# Calculated band gaps for crystals of space group R3m that contain selenium

Using GPAW 26.7.0 with r2SCAN, the band gaps were calculated for 8 crystals of space group R3m that contain selenium. The table below shows what came out. The mean atomic mass is given for reference. It follows from the formula and is not something the calculations produce.

| crystal | band gap (eV) | mean atomic mass (u) |
|---|---|---|
| NaSeCN | 3.553 | 32.0 |
| Zn2SeS | 2.041 | 60.4 |
| Cd2SeS | 1.123 | 84.0 |
| CuSbSe2 | 0.000 | 85.8 |
| CuSbTeSe | 0.226 | 98.0 |
| InTlSeS | 0.608 | 107.6 |
| InAuSe2 | 0.000 | 117.4 |
| Hg2SeS | 0.000 | 128.1 |

- A simple series shows a clear trend. In Zn2SeS 2.041 eV, Cd2SeS 1.123 eV, Hg2SeS 0.000 eV, one element is replaced by the next one down its group, and each replacement lowers the band gap.
- In this table, a higher mean atomic mass mostly comes with a smaller band gap. We should read this as a tendency, since not every pair of crystals follows it.
- InTlSeS does not follow this pattern. Its mean atomic mass of 107.6 u is higher than the 85.8 u of CuSbSe2, yet its band gap, 0.608 eV, is larger than that of CuSbSe2 (0.000 eV).